The table lists Young's modulus, band gap and bulk modulus for 10 crystals that contain oxygen, calculated with rVV10 in the unnamed plane-wave code.

| crystal | structure | Young's modulus (GPa) | band gap (eV) | bulk modulus (GPa) |
|---|---|---|---|---|
| NiO | rock salt | 148 | 0.000 | 172.3 |
| W2MoO6 | P3m1 | 154 | 0.244 | 109.8 |
| NiO | P4/nmm | 79 | 0.000 | 87.2 |
| WMoO6 | P2_1/m | 116 | 1.354 | 64.6 |
| ZnWO4 | C2/c | 95 | 3.067 | 63.7 |
| WMo3O12 | Pm | 110 | 1.444 | 60.7 |
| BiSbAs2O8 | Pm | 67 | 3.064 | 47.5 |
| CuGeO2 | P4/nmm | 48 | 0.000 | 46.5 |
| CO2 | Cmce | 12 | 6.239 | 10.2 |
| CO2 | P4_2/mnm | 12 | 6.224 | 9.9 |

The bulk modulus and the band gap tend to move in opposite directions across the table. The trend breaks for WMoO6 and CuGeO2. Although the bulk modulus of WMoO6 is higher, at 64.6 GPa against 46.5 GPa, its band gap of 1.354 eV is larger than the 0.000 eV of CuGeO2.